We used UPET 0.3.1 with PET-OMat-S to calculate the volume per atom and density of 10 crystals that contain oxygen. The table shows the values. The mean atomic mass is not a calculated result. It follows from the formula.

| crystal | volume per atom (Å³) | density (g/cm³) | mean atomic mass (u) |
|---|---|---|---|
| Fe2OF3 (Cmcm) | 12.11 | 4.22 | 30.8 |
| TaPb2BiO6 (P4/mmm) | 15.73 | 9.51 | 90.0 |
| Ge6O (P-31m) | 17.87 | 6.00 | 64.5 |
| ErTaO4 (I-4m2) | 14.75 | 7.73 | 68.7 |
| Ti2N2O (Cc) | 10.61 | 4.37 | 27.9 |
| Na6WSiO8 (P2) | 12.30 | 4.03 | 29.9 |
| BaSrRu2O6 (Imm2) | 12.90 | 6.73 | 52.3 |
| Zn2GeO4 (I-42m) | 13.69 | 4.63 | 38.2 |
| BaNaSnBiO6 (F-43m) | 14.83 | 6.54 | 58.4 |
| La3Ti2N3O4 (I-4m2) | 13.50 | 6.34 | 51.5 |

The volume per atom ranges from 10.61 Å³ for Ti2N2O to 17.87 Å³ for Ge6O. Where the mean atomic mass is higher, the volume per atom is usually larger too. Compare BaSrRu2O6 and Zn2GeO4. The mean atomic mass is 52.3 u for BaSrRu2O6 and 38.2 u for Zn2GeO4. The volume per atom of BaSrRu2O6, 12.90 Å³, is nevertheless smaller than that of Zn2GeO4, 13.69 Å³.